Calculated ionisation energy, electron affinity and band gap of films that contain copper

We calculated the ionisation energy, electron affinity and band gap of 8 films that contain copper with LDA, running CP2K, and the values are set out in the table below. All structures used here had first been relaxed with PBEsol.

| crystal | crystal structure | film | ionisation energy (eV) | electron affinity (eV) | band gap (eV) |
|---|---|---|---|---|---|
| Cu2O(111) | Pn-3m | 4.9 Å | 5.64 | 4.873 | 0.769 |
| InCuSe2(110) | I-42d | 4.1 Å | 5.48 | 4.207 | 1.275 |
| Cu2BrCl(010) | Pmc2_1 | 6.6 Å | 5.27 | 3.914 | 1.359 |
| GaCuSeS(010) | Cc | 15.4 Å | 5.25 | 4.433 | 0.820 |
| CuH(11-20) | wurtzite | 4.2 Å | 5.00 | 4.183 | 0.821 |
| InCuTe2(110) | I-42d | 4.4 Å | 5.00 | 4.078 | 0.921 |
| ScAlCu2O4(010) | C2/m | 4.5 Å | 4.71 | 2.931 | 1.775 |
| La2YCu3O6(110) | C2/m | 10.8 Å | 4.21 | 1.901 | 2.311 |

Among the crystals of the table, Cu2O(111) had the largest electron affinity, at 4.873 eV, and La2YCu3O6(110) the smallest, at 1.901 eV. As a tendency, the band gap decreased across the table as the electron affinity increased. An exception was found in InCuSe2(110) and CuH(11-20). Although the electron affinity was larger for InCuSe2(110) (4.207 eV) than for CuH(11-20) (4.183 eV), the band gap of InCuSe2(110) was larger: 1.275 eV against 0.821 eV. Crystals that contain oxygen, of which there were 3, had a mean electron affinity of 3.235 eV, compared with 4.163 eV for all others.